Table of effective hole mass and band gap for crystals that contain indium

The table lists the effective hole mass and band gap of 6 crystals that contain indium, calculated with PBEsol in VASP.

```json
[
  {"crystal": "LiIn3P2Te2", "structure": "P-4m2", "hole mass (mₑ)": 0.23, "band gap (eV)": 0.692},
  {"crystal": "In2AgF3", "structure": "P-3m1", "hole mass (mₑ)": 0.45, "band gap (eV)": 0.340},
  {"crystal": "In2B3N5", "structure": "Imm2", "hole mass (mₑ)": 0.76, "band gap (eV)": 1.226},
  {"crystal": "CrIn2O6", "structure": "P-31m", "hole mass (mₑ)": 0.78, "band gap (eV)": 0.457},
  {"crystal": "YSc3Ga3In2N9", "structure": "P31m", "hole mass (mₑ)": 0.85, "band gap (eV)": 1.793},
  {"crystal": "La2GaInO6", "structure": "R-3", "hole mass (mₑ)": 1.48, "band gap (eV)": 3.327}
]
```

Values of band gap range from 0.340 eV for In2AgF3 to 3.327 eV for La2GaInO6. In most cases, the larger the band gap, the larger the effective hole mass. Compared with In2AgF3, LiIn3P2Te2 has a larger band gap (0.692 eV versus 0.340 eV) and yet a smaller effective hole mass (0.23 mₑ versus 0.45 mₑ). Calculations of this kind do not show whether all of these crystals can be made. Some of them exist only on paper.